### Crystals that contain oxygen: elastic constant C33, shear modulus and elastic constant C44

The table below lists the elastic constant C33, shear modulus and elastic constant C44 of 6 crystals that contain oxygen, as calculated with MACE-MPA-0 in MACE.

| crystal | structure | C33 (GPa) | shear modulus (GPa) | C44 (GPa) |
|---|---|---|---|---|
| HgAs2O6 | P-31m | 153 | 39.14 | 16.96 |
| YInSeO | R3m | 71 | 24.54 | 19.74 |
| RbSn2As3O12 | R-3 | 121 | 35.80 | 45.43 |
| LiTi2BiO6 | P4/mmm | 301 | 74.16 | 60.98 |
| MgZnO2 | P-4m2 | 131 | 43.73 | 70.34 |
| TaAlPb2O6 | P4/mmm | 249 | 96.08 | 105.35 |

LiTi2BiO6 shows the highest elastic constant C33 in the table (301 GPa), while the lowest belongs to YInSeO (71 GPa). On the whole, the crystals with the higher elastic constant C33 are also those with the higher shear modulus. An exception is HgAs2O6. Its elastic constant C33 of 153 GPa exceeds the 131 GPa of MgZnO2, but its shear modulus, 39.14 GPa, is lower than that of MgZnO2, 43.73 GPa.